# Calculated outward shift of the neighbours and maximum shift of a host atom for nitrogen vacancies in crystals that contain nitrogen

What follows is a table of outward shift of the neighbours and maximum shift of a host atom for 11 nitrogen vacancies in crystals that contain nitrogen, all of it calculated with PET-OMat-S+D3(BJ) in UPET.

| crystal | crystal structure | defect | mean outward shift of neighbours (Å) | max. shift of a host atom (Å) |
|---|---|---|---|---|
| AlN | wurtzite | N vacancy, cell of 35 atoms | -0.02 | 0.03 |
| Al5InN6 | P3m1 | N vacancy (site 3 of 6), cell of 47 atoms | 0.01 | 0.04 |
| GaN | wurtzite | N vacancy, cell of 35 atoms | -0.05 | 0.05 |
| YSc5N6 | P2/m | N vacancy (site 4 of 4), cell of 23 atoms | 0.07 | 0.08 |
| Ge5SnN8 | Pm | N vacancy (site 4 of 8), cell of 27 atoms | -0.05 | 0.09 |
| Hf3N4 | Fd-3m | N vacancy, cell of 27 atoms | 0.00 | 0.10 |
| GaAlN2 | R-3m | N vacancy, cell of 51 atoms | 0.00 | 0.11 |
| YSc4N5 | C2/m | N vacancy (next to 4 Sc and 2 Y), cell of 29 atoms | 0.08 | 0.12 |
| Sc6GaIn2N9 | P-31m | N vacancy (site 1 of 3), cell of 35 atoms | 0.03 | 0.23 |
| Si2GeN4 | Pm | N vacancy (site 1 of 8), cell of 27 atoms | -0.05 | 0.29 |
| AlGa3In4N8 | P-4 | N vacancy (next to 1 Al, 2 Ga and 1 In), cell of 31 atoms | 0.00 | 0.31 |

Splitting the table in two, I get a mean outward shift of the neighbours of 0.06 Å for the 3 crystals that contain scandium and of -0.02 Å for the rest. Here the maximum shift of a host atom and the outward shift of the neighbours appear to go their own ways.